This table gives calculated values of the Poisson's ratio, longitudinal speed of sound, Young's modulus and transverse speed of sound for 9 crystals that contain aluminium, obtained with MACE-MPA-0 in MACE 0.3.16.

\begin{tabular}{lrrrr}
\hline
crystal & Poisson's ratio & longitudinal speed of sound (km/s) & Young's modulus (GPa) & transverse speed of sound (km/s) \\
\hline
TiAl3 (I4/mmm) & 0.22 & 8.4 & 211 & 5.014 \\
MgAlInO4 (Imma) & 0.29 & 7.4 & 197 & 4.001 \\
Al3InS6 (R3) & 0.31 & 6.4 & 101 & 3.336 \\
Al2In2AsP3 (Pm) & 0.31 & 5.6 & 88 & 2.929 \\
Ti2MnAl2FePt2 (P-4m2) & 0.34 & 5.0 & 162 & 2.489 \\
AlInCu2O4 (C2/m) & 0.34 & 6.1 & 138 & 3.036 \\
NaAlGe (half-Heusler) & 0.31 & 4.6 & 48 & 2.431 \\
V3MnAl2B4 (Cm) & 0.24 & 9.2 & 361 & 5.342 \\
Al3InSbAs2P (Pmm2) & 0.31 & 5.1 & 77 & 2.689 \\
\hline
\end{tabular}

Crystals with a higher transverse speed of sound tend to have a higher Young's modulus. Al3InS6 and Ti2MnAl2FePt2 run against this tendency. Although the transverse speed of sound of Al3InS6 is higher, 3.336 km/s as against 2.489 km/s, its Young's modulus (101 GPa) is lower than that of Ti2MnAl2FePt2 (162 GPa).